# Computed surface energy and mean nearest-neighbour distance for films that contain boron

The following table gives calculated values for 9 films that contain boron. The surface energy and mean nearest-neighbour distance were computed with SevenNet-l3i5, and all runs were performed with SevenNet.

```
crystal,crystal structure,film,surface energy (J/m²),mean nearest-neighbour distance (Å)
AlBN2(11-20),P3m1,4.3 Å,1.199,1.58
B2PN(11-20),R3m,7.2 Å,0.124,1.62
CrB4(110),Immm,9.7 Å,2.206,1.77
NdB6(110),Pm-3m,5.8 Å,2.281,1.87
NiB(001),Cmcm,10.4 Å,1.956,1.92
BP(110),zinc blende,9.6 Å,1.569,1.93
TiB(001),Pnma,11.3 Å,2.901,2.04
TaNbB2(010),Amm2,8.2 Å,3.596,2.14
W2B(101),I4/mcm,5.4 Å,3.756,2.29
```

In general, the larger the mean nearest-neighbour distance, the higher the surface energy, with some exceptions. One departure from the trend concerns BP(110) and CrB4(110). With a mean nearest-neighbour distance of 1.93 Å, BP(110) lies above CrB4(110) at 1.77 Å, but its surface energy, 1.569 J/m², is lower than that of CrB4(110), 2.206 J/m². The values of surface energy are bounded by those of W2B(101) and B2PN(11-20), at 3.756 J/m² and 0.124 J/m² respectively.